Here we look at 12 crystals of three elements. For each one, the table gives the elastic constant C13, elastic constant C44, maximum zone-centre phonon frequency without LO shift and Debye temperature, calculated with MACE-MPA-0 using MACE.

```
crystal    structure  C13 (GPa)  C44 (GPa)  max. phonon at Γ, no LO shift (cm⁻¹)  elastic Debye temperature (K)
SnPb6Se7      I4/mmm      16.54      13.40                                 156.0                            180
Mn3CdSe4        P3m1      30.17      12.01                                 201.2                            192
Mg4ZnSe5        I4/m      37.81      41.82                                 213.9                            360
Pd5Pt3Si4       P3m1     125.43      74.03                                 317.5                            294
Li6NiPb2       P-62m      16.50       7.80                                 327.1                            201
ZrVAl6        P4/mmm      86.27      79.38                                 343.7                            500
TaPdSi         P-62m     187.66     144.18                                 367.7                            371
Al4As3P        I-42m      72.21      51.85                                 380.1                            400
Zn2SeO         P-4m2      66.94      34.93                                 381.0                            294
In6Sb5N         P31m      29.99      19.00                                 393.1                            194
ScCo4Si        P-6m2     125.29      67.16                                 404.3                            448
LuYO3          P-3m1     107.55      87.33                                 571.6                            370
```

As a general tendency, the Debye temperature is higher where the elastic constant C44 is higher. The trend is not followed by LuYO3 and ScCo4Si. The elastic constant C44 of LuYO3 is higher (87.33 GPa, against 67.16 GPa for ScCo4Si), while the Debye temperature of LuYO3, at 370 K, is lower than the 448 K of ScCo4Si. SnPb6Se7 and Li6NiPb2 are another exception: SnPb6Se7 has the higher elastic constant C44 (13.40 GPa against 7.80 GPa), yet its Debye temperature is lower than that of Li6NiPb2 (180 K against 201 K). The Debye temperature runs from 180 K for SnPb6Se7 up to 500 K for ZrVAl6.